Listed here are 7 crystals of space group P2/m that contain platinum together with their degree of spin polarisation near the Fermi level and volume per atom. The values were computed with LDA in SIESTA 5.4.2.

| crystal | degree of spin polarisation (%) | volume per atom (Å³) |
|---|---|---|
| VPtTe4 | 53 | 24.84 |
| VPtS4 | 72 | 16.76 |
| FeNiPt2 | 59 | 12.95 |
| Fe2NiPt | 29 | 11.81 |
| FeCo2Pt | 45 | 11.67 |
| CoNi2Pt | 65 | 11.39 |
| Co4NiCu2Pt | 65 | 11.00 |

Of all entries, VPtTe4 has the largest volume per atom (24.84 Å³) and Co4NiCu2Pt the smallest (11.00 Å³). The volume per atom does not follow the degree of spin polarisation near the Fermi level in any evident way here. A mean volume per atom of 11.79 Å³ is found for the 4 crystals that contain nickel, and one of 17.76 Å³ for the others.